Table of change in volume per atom and maximum gap near the Fermi level for point defects in crystals that contain aluminium

This table covers 17 point defects in crystals that contain aluminium. For each it gives change in volume per atom and maximum gap near the Fermi level, as calculated with PBEsol using the unnamed code.

| crystal | crystal structure | defect | change in volume (%) | max. gap near the Fermi level (eV) |
|---|---|---|---|---|
| AlN | rock salt | 6.25% C | 1.078 | 4.09 |
| LaAlO3 | R-3c | Y-doped, cell of 40 atoms | -0.706 | 4.09 |
| Al2PbO4 | Ama2 | Si-doped, cell of 42 atoms | -0.584 | 3.75 |
| Al2O3 | R-3c | Ir-doped, cell of 40 atoms | 1.875 | 3.28 |
| Al5GaN6 | P3m1 | O-doped, cell of 48 atoms | 0.789 | 2.86 |
| CaAl2O4 | P2_1/m | Bi-doped, cell of 28 atoms | 3.338 | 2.64 |
| Al2GaInO6 | R3 | Sn-doped, cell of 40 atoms | 3.888 | 2.57 |
| AlGa2InO6 | Cm | Cd-doped, cell of 30 atoms | 2.622 | 1.92 |
| Al2GaN3 | P3m1 | 16.7% C | 2.840 | 1.45 |
| AlAgS2 | P3m1 | 5.56% Te | 3.044 | 1.36 |
| Al2InAsP2 | P3m1 | Se-doped, cell of 54 atoms | 0.062 | 1.26 |
| Al7GaAs8 | P-4m2 | Si-doped, cell of 32 atoms | -0.617 | 1.26 |
| Al3InN4 | P3m1 | Ge-doped, cell of 32 atoms | 0.743 | 1.12 |
| Al2In5P7 | R3m | Hg-doped, cell of 42 atoms | 0.694 | 0.91 |
| AlInAsP | R3m | Ge-doped, +3% biaxial strain in the (0001) plane, cell of 28 atoms | 0.433 | 0.73 |
| Al3InSb2As2 | C2 | S-doped, cell of 32 atoms | -1.665 | 0.59 |
| AlGaCu2S4 | I-42m | 25% Zn | 3.952 | 0.56 |

Knowing the maximum gap near the Fermi level of a crystal here says little about its change in volume per atom. The change in volume per atom ranges from -1.665 % for S-doped Al3InSb2As2 to 3.952 % for AlGaCu2S4 with 25% Zn.